For 9 crystals with the antifluorite structure, the mean nearest-neighbour distance and density were calculated with PBEsol, using SIESTA. The results are gathered in the table below. The column with the mean atomic mass is not calculated. Its values follow from the formula of each crystal.

```
crystal,mean atomic mass (u),mean nearest-neighbour distance (Å),density (g/cm³)
Zn2Au,109,2.557,10.568
Ga2Au,112,2.654,9.703
Cd2Si,84,2.760,6.484
Ti2Ni,51,2.498,5.344
Ba2Si,101,3.410,4.119
Mg2Sb,57,2.989,3.442
Li2Te,47,2.814,3.425
Na2S,26,2.827,1.863
K2S,37,3.182,1.846
```

Among the crystals in the table, Ba2Si has the largest mean nearest-neighbour distance (3.410 Å), and Ti2Ni has the smallest mean nearest-neighbour distance (2.498 Å). There is a tendency in the table for the mean nearest-neighbour distance to be smaller where the density is higher. We should not read too much into this tendency. For Ba2Si the density is 4.119 g/cm³ and for Na2S it is 1.863 g/cm³, so Ba2Si has the higher density. Its mean nearest-neighbour distance, however, is larger, at 3.410 Å against 2.827 Å. Likewise, Ga2Au has a higher density than Ti2Ni (9.703 g/cm³ and 5.344 g/cm³), and still its mean nearest-neighbour distance is larger, at 2.654 Å for Ga2Au and 2.498 Å for Ti2Ni.